**Table of elastic constant C11 and bulk modulus for crystals of two elements**

The elastic constant C11 and bulk modulus in this table rest on calculations with PET-MAD-S 1.6 in UPET 0.3.1 and cover 16 crystals of two elements.

```
crystal             C11 (GPa)  bulk modulus (GPa)
TiO2 (fluorite)           635               272.1
SiO2 (P4_2/mnm)           426               288.9
PtP2 (Pa-3)               354               159.6
Pt7Sn (Fm-3m)             272               233.0
TaCu5 (P6_322)            269               161.8
GeC (rock salt)           256               148.0
CoSi2 (fluorite)          220               164.8
SiGe (R3)                 154                70.1
Zr5Bi4 (P6_3/mcm)         153                93.5
ZnCu (CsCl type)          124               116.7
YAu (CsCl type)           121                78.8
Al2In (CdI2 type)          85                66.2
LiGa (Fd-3m)               75                48.4
CdS (zinc blende)          70                60.5
LaSn3 (Cu3Au type)         69                47.9
MgSe (zinc blende)         60                47.0
```

At 635 GPa, the elastic constant C11 of TiO2 is the highest in the table. The lowest elastic constant C11 belongs to MgSe, with 60 GPa. A higher bulk modulus generally goes along with a higher elastic constant C11 in this table, although the trend is not strict. One exception involves CoSi2 and PtP2. The bulk modulus of CoSi2 (164.8 GPa) exceeds that of PtP2 (159.6 GPa), while its elastic constant C11 (220 GPa) is lower than that of PtP2 (354 GPa). A further exception involves ZnCu and SiGe: ZnCu has the higher bulk modulus (116.7 GPa against 70.1 GPa), yet its elastic constant C11 of 124 GPa is lower than the 154 GPa of SiGe.